## Crystals of space group F-43m: mean nearest-neighbour distances

The mean nearest-neighbour distances in the following table were computed in the unnamed plane-wave code with PBEsol, for 11 crystals of space group F-43m. I added the mean atomic mass for comparison. It comes from the formula, not from the calculations.

| crystal | mean nearest-neighbour distance (Å) | mean atomic mass (u) |
|---|---|---|
| ReTeS | 2.4832 | 115 |
| LiLuRhSb | 2.8075 | 102 |
| LiYbRhSb | 2.8390 | 101 |
| LiYRhSb | 2.8414 | 80 |
| LiScRhSb | 2.7539 | 69 |
| TiAlCoRu | 2.5518 | 59 |
| SiPbO4 | 1.6795 | 50 |
| HfSiO4 | 1.6759 | 45 |
| SnSiO4 | 1.6625 | 35 |
| SiGeO4 | 1.6275 | 27 |
| TiSiO4 | 1.6535 | 23 |

Of all the crystals here, LiYRhSb has the largest mean nearest-neighbour distance (2.8414 Å), while SiGeO4 has the smallest (1.6275 Å). On the whole, the mean nearest-neighbour distance tends to be larger where the mean atomic mass is higher. ReTeS and LiYRhSb go against this. The mean atomic mass of ReTeS is higher (115 u against 80 u), but its mean nearest-neighbour distance is smaller than that of LiYRhSb (2.4832 Å against 2.8414 Å). Some of these crystals exist only on paper, and calculations like these don't show which of them can actually be made.